Here we look at 14 point defects in crystals that contain nickel. For each one, EAM calculations in LAMMPS gave the change in volume per atom and distance to the site's neighbours shown in the table.

\begin{tabular}{lrrrr}
\hline
crystal & crystal structure & defect & change in volume (\%) & mean distance to neighbours (Å) \\
\hline
ZrNi2 & cubic Laves & 25\% Fe & 0.64 & 2.428 \\
FeNi & P4/mmm & 25\% Pt, +0.75\% biaxial strain in the (001) plane & 0.76 & 2.526 \\
CoNiCu2 & Cm & 16.7\% Pt & 0.28 & 2.547 \\
Fe3CoNi8 & Pmmm & 6.25\% Al & 1.67 & 2.551 \\
NiCu & R-3m & 6.25\% Au & 1.29 & 2.560 \\
Co3Ni4Pt & P4/mmm & 25\% Cu & 0.65 & 2.575 \\
FeCoNiPt & Pmmm & 12.5\% Au, −1\% biaxial strain in the (001) plane & 0.79 & 2.580 \\
FeNiPt & P3m1 & 11.1\% Co, −1\% biaxial strain in the (0001) plane & -0.02 & 2.594 \\
FeNi6Pt & P4/mmm & 8.33\% Au & 3.71 & 2.597 \\
Fe2NiPd & P4/mmm & 12.5\% Co & 0.05 & 2.600 \\
Ni6Pt & R-3m & 16.7\% Pd & 5.64 & 2.620 \\
CoNiPt & P3m1 & 25\% Pd & 3.46 & 2.627 \\
Co3Ni2Pt3 & R3m & 8.33\% Cu & -1.34 & 2.638 \\
FeNiPdPt & Pmmm & 25\% Al & 1.17 & 2.659 \\
\hline
\end{tabular}

Ni6Pt with 16.7% Pd has the largest change in volume per atom, 5.64 %, and Co3Ni2Pt3 with 8.33% Cu the smallest, −1.34 %. Knowing the distance to the site's neighbours of a crystal here tells you little about its change in volume per atom. Compare FeNi6Pt with 8.33% Au and Fe2NiPd with 12.5% Co: the distance to the site's neighbours is almost equal (2.597 Å against 2.600 Å), while the change in volume per atom is 3.71 % against 0.05 %.